The table below collects the minimum optical phonon frequency, Young's modulus and Debye temperature of 12 crystals that contain tin, all of them calculated with PET-OMat-S in UPET.

```
crystal       structure  min. optical phonon at Γ (cm⁻¹)  Young's modulus (GPa)  elastic Debye temperature (K)
HgSnTeS          P4/mmm                             -109                     49                            178
CaSnPbCl6          P312                               20                     29                            189
Co2CuAg3Sn2        Amm2                               56                     57                            196
NiAuSn           I4/mmm                               56                     75                            197
InCu2Sn           P-6m2                              105                     57                            205
Pt2WSnS8           C2/m                              -57                     59                            235
Ni4CuAgSn2       P4/mmm                               56                     82                            244
CoCuAgSn           Pmm2                               64                     88                            250
Nb4Sn3           I4/mmm                               67                    162                            329
Si5Ge3Sn3C5         R3m                               42                    156                            466
Mg4ZrSi2SnN8         P1                              132                    192                            626
Si4SnC5             I-4                              223                    364                            881
```

The minimum optical phonon frequencies range from -109 cm⁻¹ for HgSnTeS up to 223 cm⁻¹ for Si4SnC5. A tendency can be seen between the two properties, in that a higher minimum optical phonon frequency usually comes with a higher Young's modulus. The tendency does not hold everywhere. Compared with Si5Ge3Sn3C5, InCu2Sn has the higher minimum optical phonon frequency (105 cm⁻¹ against 42 cm⁻¹) but a Young's modulus that is lower, 57 GPa against 156 GPa. Averaged over the 3 crystals that contain silicon, the minimum optical phonon frequency comes to 132 cm⁻¹, compared with 29 cm⁻¹ for the remainder.

Negative values in the phonon table are to be read as imaginary frequencies, which signal that the structure in this form does not correspond to a stable arrangement.